## Results for crystals of four elements: maximum zone-centre phonon frequency without LO shift, formation energy and volume per atom

I calculated the maximum zone-centre phonon frequency without LO shift, formation energy and volume per atom of 18 crystals of four elements with PET-MAD-S 1.6, using UPET, and the values are collected below.

```
crystal	structure	max. phonon at Γ, no LO shift (cm⁻¹)	formation energy (eV/atom)	volume per atom (Å³)
InBH4S	F-43m	2359.6	0.1507	9.91
W2MoSi3C3	I4mm	1124.5	0.3507	11.44
GaBSbN	P3m1	840.9	0.0435	15.19
Ti4MoC2N3	R3m	646.2	-1.3620	9.87
Sc2AlIn3N6	Amm2	629.9	-0.8471	11.51
AlGaAu6F12	R-3m	610.9	-1.5167	13.99
Hf2TiNb4N7	Imm2	582.4	-1.5144	10.92
KLi2InF6	Fm-3m	561.4	-2.5792	18.03
BaGaAgF6	P312	530.0	-2.9712	16.99
CaLiInF6	P-31c	528.6	-3.3796	13.24
NaYCdN2	P-4m2	417.4	-0.4268	20.08
Mg6TeSeS4	P3m1	403.4	-1.5082	24.90
RbCd2AsS	I-4m2	315.8	-0.6240	31.76
Sn2Pb3SeS4	R3m	245.2	-0.5855	26.52
GaIn3Sb3As	Pmm2	221.1	-0.2435	31.70
HgPb2Te2S	P3m1	214.8	-0.3059	39.36
Sn6Te2SeS3	C2/m	171.6	-0.3549	27.84
Sn6Te2Se3S	C2/m	153.3	-0.3536	28.70
```

As a tendency, the crystals whose maximum zone-centre phonon frequency without LO shift is higher have a smaller volume per atom. Compared with Hf2TiNb4N7, GaBSbN has a higher maximum zone-centre phonon frequency without LO shift (840.9 cm⁻¹ against 582.4 cm⁻¹) and still a volume per atom that is larger (15.19 Å³ against 10.92 Å³). I find a further exception in Sn6Te2SeS3 and RbCd2AsS. For Sn6Te2SeS3 I get a maximum zone-centre phonon frequency without LO shift of 171.6 cm⁻¹ and a volume per atom of 27.84 Å³, whereas RbCd2AsS, with the higher maximum zone-centre phonon frequency without LO shift of 315.8 cm⁻¹, has a volume per atom of 31.76 Å³, which is larger.